The 6 films that contain zinc in the table below are compared by their electron affinity, ionisation energy and band gap, which were computed with GPAW at the HSE06@PBE level. Before these calculations, the structures of the crystals had been relaxed with a different method, PBE.

```
crystal        crystal structure    film  electron affinity (eV)  ionisation energy (eV)  band gap (eV)
ZnTe(110)            zinc blende  10.9 Å                   3.283                   5.681            2.4
Mg4ZnS5(100)                C2/m   5.3 Å                   3.292                   5.808            2.5
Mg3ZnO4(100)              I4/mmm  10.7 Å                   2.193                   6.204            4.0
ZnCdHgS3(010)                 Cm   6.1 Å                   4.067                   6.554            2.5
MgZnO2(100)               Pmn2_1   9.9 Å                   3.472                   7.255            3.8
ZnSO4(100)                   I-4  10.0 Å                   3.563                   9.723            6.2
```

Of all the crystals in the table, ZnCdHgS3(010) has the largest electron affinity at 4.067 eV, while Mg3ZnO4(100) has the smallest electron affinity at 2.193 eV. The electron affinity and the ionisation energy appear to be linked, since a larger electron affinity generally comes with a higher ionisation energy in this set. One exception can be seen when comparing ZnTe(110) with Mg3ZnO4(100). Although ZnTe(110) has the larger electron affinity (3.283 eV against 2.193 eV), its ionisation energy of 5.681 eV is lower than that of Mg3ZnO4(100), which is 6.204 eV. If the table is split into the 3 crystals that contain sulfur and the others, the mean electron affinity is 3.641 eV for the first group and 2.983 eV for the second.